# Computed minimum optical phonon frequency, longitudinal speed of sound, transverse speed of sound and formation energy across crystals of space group Cmmm

Each of the 15 crystals of space group Cmmm in the table was calculated with PET-MAD-S 1.6 in UPET 0.3.1, and the columns give the resulting minimum optical phonon frequency, longitudinal speed of sound, transverse speed of sound and formation energy.

| crystal | min. optical phonon at Γ (cm⁻¹) | longitudinal speed of sound (km/s) | transverse speed of sound (km/s) | formation energy (eV/atom) |
|---|---|---|---|---|
| LuSc2F9 | 13.4 | 6.313 | 3.288 | -4.302 |
| Sc2InF9 | 58.2 | 6.957 | 3.600 | -3.791 |
| YSc5N6 | 175.0 | 9.191 | 5.798 | -2.142 |
| Li2YTe2F | -110.1 | 4.380 | 2.479 | -1.894 |
| Hf3MoN4 | -178.8 | 5.469 | 2.824 | -1.533 |
| HfTa2NbN4 | -260.4 | 5.383 | 2.617 | -1.263 |
| Mg6Te5Se | -69.1 | 4.328 | 2.582 | -1.056 |
| ThVB4 | 127.9 | 6.874 | 4.370 | -0.721 |
| Li3SbTe4 | 39.4 | 3.417 | 1.931 | -0.603 |
| Cd6Te5Se | -37.3 | 3.486 | 1.927 | -0.447 |
| Al7Ir | 91.3 | 5.915 | 3.139 | -0.252 |
| V5Al | 145.1 | 6.325 | 3.156 | -0.119 |
| V5Sn | 122.9 | 6.048 | 3.050 | -0.057 |
| Mo4C3 | 81.2 | 7.494 | 4.090 | -0.044 |
| InAg2Sn | 43.4 | 2.968 | 1.236 | 0.069 |

The highest longitudinal speed of sound in the table belongs to YSc5N6 (9.191 km/s), the lowest to InAg2Sn (2.968 km/s). As a tendency, the longitudinal speed of sound grows with the transverse speed of sound across these crystals. Compare LuSc2F9 and V5Al: the transverse speed of sound is 3.288 km/s for LuSc2F9 and 3.156 km/s for V5Al, yet the longitudinal speed of sound of LuSc2F9, 6.313 km/s, is lower than that of V5Al, 6.325 km/s. Averaged over the 4 crystals that contain tellurium, the longitudinal speed of sound is 3.903 km/s, compared with 6.267 km/s for the rest.

A negative frequency in the table stands for an imaginary mode, which indicates that the structure is not stable as given.